## Crystals that contain germanium: minimum direct gaps

The table lists the minimum direct gaps of 10 crystals that contain germanium, calculated with LDA in GPAW 26.7.0. All structures were first relaxed with r2SCAN+D3(BJ), a method other than the one used here. The mean atomic mass in the table is not a result of the calculations. It follows directly from the chemical formula.

```
crystal    structure  mean atomic mass (u)  minimum direct gap (eV)
Si3GeO8        I-42m                 23.74                     4.20
MgGeO3          Pnma                 28.99                     3.25
Al2Ge4O11        P-1                 30.62                     2.22
Si3GeS8        I-42m                 34.45                     1.27
GeS2            Ibam                 45.58                     1.82
Ge3Se2S4         P-1                 56.01                     0.39
Ge3As2P         C2/m                 66.45                     0.39
GeSnSe2S2         Pm                 68.90                     0.38
AlGeTe3        P-31m                 96.48                     1.01
GeSnTeSe       P-6m2                 99.48                     0.48
```

A larger minimum direct gap generally goes with a lower mean atomic mass, although not in every case. The tendency does not hold for AlGeTe3 and Ge3Se2S4. Although AlGeTe3 has a larger minimum direct gap, 1.01 eV compared with 0.39 eV, its mean atomic mass of 96.48 u is higher than the 56.01 u of Ge3Se2S4. The comparison of GeSnTeSe with GeSnSe2S2 also departs from the tendency. The minimum direct gap is 0.48 eV for GeSnTeSe and 0.38 eV for GeSnSe2S2, so it is larger for GeSnTeSe. The mean atomic mass of GeSnTeSe, 99.48 u, is nonetheless higher than the 68.90 u obtained for GeSnSe2S2. The mean minimum direct gap is 3.22 eV among the 3 crystals that contain oxygen and 0.82 eV among the others.